### Calculated formation energy, density and volume per atom of crystals of space group P-4m2

Listed here are the formation energy, density and volume per atom of 10 crystals of space group P-4m2. Each value was computed with SevenNet-0 in SevenNet.

| crystal | formation energy (eV/atom) | density (g/cm³) | volume per atom (Å³) |
|---|---|---|---|
| In6AsP5 | -0.2164 | 4.731 | 26.87 |
| Zr3HfSe8 | -1.1748 | 6.311 | 23.77 |
| RbGaCuN2 | 0.1381 | 4.746 | 17.27 |
| Be2SeS | -0.9333 | 3.382 | 15.84 |
| GeSn3O8 | -1.5934 | 5.742 | 13.42 |
| ScGaN2 | -1.0292 | 4.483 | 13.21 |
| YTaN2F2 | -2.1893 | 7.600 | 12.23 |
| Zr2HfNbO8 | -3.1218 | 7.040 | 11.44 |
| Zr2HfTaO8 | -3.1555 | 8.166 | 11.35 |
| HfTi3O8 | -3.0769 | 5.981 | 10.41 |

Crystals with a higher formation energy mostly have a lower density. One exception is RbGaCuN2 against Be2SeS. RbGaCuN2 has the higher formation energy (0.1381 eV/atom against -0.9333 eV/atom), but its density is higher: 4.746 g/cm³ against 3.382 g/cm³. The table can be split by whether the crystals contain zirconium. The 3 that do have a mean density of 7.172 g/cm³. The others have a mean of 5.238 g/cm³. At 8.166 g/cm³, the density of Zr2HfTaO8 is the highest here. The density of Be2SeS, 3.382 g/cm³, is the lowest.